**Calculated mean nearest-neighbour distance and density of crystals that contain tellurium**

Calculated values of mean nearest-neighbour distance and density for 10 crystals that contain tellurium follow. Method: PET-MAD-S 1.6+D3(BJ). Program: UPET. Mean atomic mass: from the formula, not computed.

| crystal | structure | mean nearest-neighbour distance (Å) | density (g/cm³) | mean atomic mass (u) |
|---|---|---|---|---|
| Bi2TeSe | P3m1 | 3.0072 | 8.0 | 156 |
| CdTe | P6_222 | 2.8510 | 6.5 | 120 |
| Bi2Sb2Te2Se3S | Pm | 2.8464 | 6.7 | 119 |
| LaGaTe3 | P3m1 | 2.8274 | 5.5 | 118 |
| BiAsTeSe2 | R3m | 2.8000 | 6.9 | 114 |
| ZnCd5Te6 | R3 | 2.7388 | 5.8 | 116 |
| Cd5Te4Se | I-4 | 2.7382 | 5.8 | 115 |
| W2TeS3 | P-6m2 | 2.4901 | 8.4 | 99 |
| W2TeS3 | P-3m1 | 2.4648 | 8.3 | 99 |
| TiTeO4 | Cmmm | 2.0009 | 5.5 | 40 |

Of all entries, Bi2TeSe shows the largest mean nearest-neighbour distance (3.0072 Å) and TiTeO4 the smallest mean nearest-neighbour distance (2.0009 Å). Where the mean nearest-neighbour distance is larger, the mean atomic mass is usually higher too. BiAsTeSe2 has a larger mean nearest-neighbour distance than ZnCd5Te6 (2.8000 Å against 2.7388 Å). Its mean atomic mass is nevertheless lower: 114 u against 116 u.